### Point defects in crystals that contain lead and their calculated defect formation energy and gap between filled and empty levels

This brief covers 12 point defects in crystals that contain lead. Their defect formation energy and gap between filled and empty levels, as listed in the table, were calculated with PBE in GPAW.

```
crystal    crystal structure                                                      defect  defect formation energy (eV)  gap between filled and empty levels (eV)
TiPbSO2                 P4mm                         Ti-on-Pb antisite, cell of 30 atoms                         -2.12                                       0.0
PbTe               rock salt                            O interstitial, cell of 33 atoms                         -0.55                                       0.6
CdPb2SeS2               P3m1  Se-on-S antisite (next to 3 Cd and 3 Pb), cell of 24 atoms                          0.01                                       0.6
TiPbSb2                  R3m                                Pb vacancy, cell of 27 atoms                          0.81                                       0.0
SnPbTeS                  R3m                                Sn vacancy, cell of 27 atoms                          1.33                                       0.0
CaPbB4C4                I422                           Ca interstitial, cell of 41 atoms                          1.76                                       0.0
MgPb2SeS2               Immm                                Pb vacancy, cell of 29 atoms                          1.85                                       0.0
SnPb3S4               P4/mmm         S vacancy (next to 5 Pb and 1 Sn), cell of 31 atoms                          1.92                                       0.0
Pb2SeS                  R-3m                         Se-on-Pb antisite, cell of 28 atoms                          2.22                                       0.5
Si5PbC6                 P3m1           Pb-on-Si antisite (site 5 of 5), cell of 36 atoms                          3.87                                       0.3
ZrTiPb2O6               P4mm                  Pb vacancy (site 2 of 2), cell of 29 atoms                          3.95                                       0.6
Al2SnPbO6                 R3                                Sn vacancy, cell of 39 atoms                          4.60                                       0.2
```

Among the crystals listed, the Sn vacancy in Al2SnPbO6 has the highest defect formation energy (4.60 eV) and the Ti-on-Pb antisite in TiPbSO2 the lowest (-2.12 eV). Comparing gap between filled and empty levels with defect formation energy across the table reveals no clear trend. All defects are neutral, and their energies refer to atoms exchanged with the pure elements.